**Calculated formation energy, band gap and mean nearest-neighbour distance of crystals that contain silver**

The table covers 12 crystals that contain silver. Each row gives the formation energy, band gap and mean nearest-neighbour distance as calculated with vdW-DF3-opt1 in Quantum ESPRESSO 7.5. Whether every one of these crystals can actually be made is not something these calculations tell you. Some are known only on paper.

```
crystal,formation energy (eV/atom),band gap (eV),mean nearest-neighbour distance (Å)
AgPN2 (I-42d),-0.194,1.96,1.8294
Li2AgPSe4 (I-42m),-0.532,1.19,2.3526
Ag2AsPN4 (I-4),0.139,1.15,1.8472
AgGaS2 (P3m1),-0.478,0.68,2.4375
AgGaS2 (R3m),-0.440,0.55,2.4274
MgAg2GeSe4 (I-4),-0.439,0.42,2.4641
Al2GaAg3Se6 (C2),-0.493,0.30,2.4709
AlAg7 (Fm-3m),-0.043,0.00,2.8711
AgAu2PSe4 (I-42m),0.074,0.00,2.4090
Al7Ag (Fm-3m),-0.004,0.00,2.8504
Cu2AgPSe4 (I-42m),-0.099,0.00,2.3550
InAg5 (P-62m),-0.041,0.00,2.9104
```

Split the table into the 5 crystals that contain phosphorus and the others: the mean band gap is 0.86 eV for the first group and 0.28 eV for the second. The band gap and the mean nearest-neighbour distance tend to move in opposite directions in this table. An exception to this is MgAg2GeSe4 compared with Cu2AgPSe4. Its band gap is larger (0.42 eV against 0.00 eV), and still its mean nearest-neighbour distance (2.4641 Å) is larger than that of Cu2AgPSe4 (2.3550 Å).